**Calculated maximum atomic spin moment and density of states near the Fermi level for crystals of space group P2/m**

This memo covers 9 crystals of space group P2/m. For each one the table gives the maximum atomic spin moment and density of states near the Fermi level, calculated with rVV10 in VASP.

<table>
<tr><th>crystal</th><th>max. spin moment of an atom (μB)</th><th>DOS within 0.2 eV of the Fermi level (states/eV per atom)</th></tr>
<tr><td>IrMoSe4</td><td>1.21</td><td>0.70</td></tr>
<tr><td>CrCuBr4</td><td>3.00</td><td>0.47</td></tr>
<tr><td>TiVTe4</td><td>1.39</td><td>0.59</td></tr>
<tr><td>CrPtS4</td><td>2.55</td><td>0.46</td></tr>
<tr><td>VSnAs2Cl2</td><td>0.93</td><td>0.56</td></tr>
<tr><td>HfMoTe2Se2</td><td>0.50</td><td>0.60</td></tr>
<tr><td>FePtH4O4</td><td>3.56</td><td>0.28</td></tr>
<tr><td>ZrMoSe4</td><td>0.52</td><td>0.62</td></tr>
<tr><td>VPtTe4</td><td>1.62</td><td>0.62</td></tr>
</table>

FePtH4O4 has the largest maximum atomic spin moment in the table, at 3.56 μB, and HfMoTe2Se2 the smallest maximum atomic spin moment, at 0.50 μB. I see a tendency for the maximum atomic spin moment to run against the density of states near the Fermi level: where the density of states near the Fermi level is higher, the maximum atomic spin moment is mostly smaller. Not every crystal fits. Compared with HfMoTe2Se2, IrMoSe4 has a higher density of states near the Fermi level (0.70 states/eV per atom versus 0.60 states/eV per atom) but a larger maximum atomic spin moment (1.21 μB versus 0.50 μB). Crystals that contain selenium (3 of them) average 0.74 μB in maximum atomic spin moment, while the remaining ones average 2.17 μB.